### Mean nearest-neighbour distance and density in crystals of space group C2/m

The following table contains the mean nearest-neighbour distance and density of 7 crystals of space group C2/m. None of the values are measured. They were obtained from calculations with SevenNet-0 in SevenNet. The mean atomic mass is derived from the composition given by the formula, not from any calculation.

\begin{tabular}{lrrr}
\hline
crystal & mean nearest-neighbour distance (Å) & mean atomic mass (u) & density (g/cm³) \\
\hline
KAg3Se2 & 2.791 & 86.77 & 5.7 \\
Ti5SnAs6 & 2.606 & 67.30 & 6.1 \\
HfTa2Nb4N7 & 2.193 & 72.15 & 10.8 \\
TiTa2Nb2N5 & 2.145 & 66.56 & 10.2 \\
Sr2ZrRuO6 & 2.130 & 46.35 & 5.7 \\
Li2Se3C & 2.127 & 43.80 & 3.2 \\
SiSn3O8 & 1.922 & 42.68 & 6.3 \\
\hline
\end{tabular}

A larger mean nearest-neighbour distance usually goes together with a higher mean atomic mass in this table. A case that does not fit is that of Ti5SnAs6 and HfTa2Nb4N7. The mean nearest-neighbour distance is 2.606 Å for Ti5SnAs6 and 2.193 Å for HfTa2Nb4N7, and the mean atomic mass is 67.30 u and 72.15 u, so the crystal with the larger mean nearest-neighbour distance here has the lower mean atomic mass.